**Calculated values: band gap and formation energy of crystals that contain bismuth**

This table gives calculated band gap and formation energy for 10 crystals that contain bismuth. The calculations used r2SCAN and were run in GPAW 26.7.0. No calculation is involved in the mean atomic mass, which is obtained from the formula of each crystal.

```
crystal	structure	band gap (eV)	mean atomic mass (u)	formation energy (eV/atom)
LaAl2BiO6	P-3m1	2.577	50	-2.660
SnBiPS6	R3	0.921	61	-0.210
Cu3BiS4	I-42m	0.000	66	-0.309
BiF3	Fm-3m	4.783	66	-2.367
Ga3BiP2	I-4m2	0.191	80	-0.253
Bi2O3	P-4b2	0.860	93	-1.005
Ge2Bi2Se5	Cm	0.474	106	-0.268
InCu3AuBi	P-6m2	0.000	119	0.222
AuBiSe2	R-3m	0.000	141	-0.136
RbBi2	cubic Laves	0.000	168	-0.339
```

Across the table, the mean atomic mass is usually lower where the band gap is larger. Against this tendency, the mean atomic mass of Ge2Bi2Se5 is higher than that of Cu3BiS4, 106 u as opposed to 66 u, even though Ge2Bi2Se5 has the larger band gap of the two (0.474 eV as opposed to 0.000 eV).